## Calculated change in volume per atom, gap between filled and empty levels and distance to the site's neighbours of point defects in crystals that contain oxygen

For 9 point defects in crystals that contain oxygen, the table shows change in volume per atom, gap between filled and empty levels and distance to the site's neighbours. These are results of r2SCAN calculations run in the unnamed plane-wave code.

| crystal | crystal structure | defect | change in volume (%) | gap between filled and empty levels (eV) | mean distance to neighbours (Å) |
|---|---|---|---|---|---|
| In2CdO4 | spinel | 12.5% Ga | −2.428 | 1.571 | 2.0333 |
| HfO2 | P4_2/nmc | 25% V | −1.992 | 0.485 | 1.8183 |
| Ga2O3 | C2/m | Ni-doped, cell of 30 atoms | −0.056 | 1.292 | 1.8478 |
| SiO2 | I-42d | 12.5% Fe | 0.740 | 0.963 | 1.7632 |
| SnO2 | Pbcn | 3.12% F | 1.534 | 0.000 | 2.2285 |
| BaTiO3 | Amm2 | 12.5% Zr | 1.685 | 2.733 | 2.0989 |
| Al2GaInO6 | R3 | Mo-doped, cell of 40 atoms | 2.872 | 1.035 | 2.0959 |
| CaAl2O4 | P2_1/m | Hg-doped, cell of 56 atoms | 3.229 | 0.823 | 2.1491 |
| SrCa4O5 | C2/m | S-doped, cell of 30 atoms | 4.354 | 3.791 | 2.6553 |

- A larger change in volume per atom tends to go with a larger distance to the site's neighbours, though not in every case.
- One exception: SiO2 with 12.5% Fe has a larger change in volume per atom than In2CdO4 with 12.5% Ga, 0.740 % against −2.428 %, but a smaller distance to the site's neighbours, 1.7632 Å against 2.0333 Å.
- Mo-doped Al2GaInO6 is another exception. It has the larger change in volume per atom (2.872 % against 1.534 % for SnO2 with 3.12% F), yet its distance to the site's neighbours is smaller, at 2.0959 Å against 2.2285 Å.
- Of the crystals listed, S-doped SrCa4O5 has the largest distance to the site's neighbours (2.6553 Å). The smallest belongs to SiO2 with 12.5% Fe (1.7632 Å).